Calculated values of work function and density of states near the Fermi level for 10 films with (010) faces are collected in the table. The calculations used RPBE in VASP 6.6.1. All structures come from an earlier relaxation with PBEsol, a different method.

```
crystal,crystal structure,film,work function (eV),DOS within 0.2 eV of the Fermi level (states/eV per atom)
CoNiRu(010),Imm2,8.8 Å,4.87,1.7
TiCoMo(010),Ima2,11.7 Å,3.52,1.2
HfTiN(010),Cmmm,11.2 Å,3.42,0.8
Ta2AsP(010),Imm2,10.2 Å,4.55,0.5
PdSe2(010),Pa-3,12.5 Å,4.71,0.5
MgAl2Cu2(010),–,"9 Å, Mg at the surface",3.60,0.4
NiPdSi2(010),Pmn2_1,16.1 Å,4.65,0.4
Al2InCu2(010),–,"9 Å, In at the surface",3.82,0.4
Al3Cu2(010),–,"9 Å, Al at the surface",4.06,0.4
CoNiSiGe(010),Pmc2_1,17.5 Å,4.15,0.4
```

The density of states near the Fermi level does not follow the work function in any clear way across these crystals.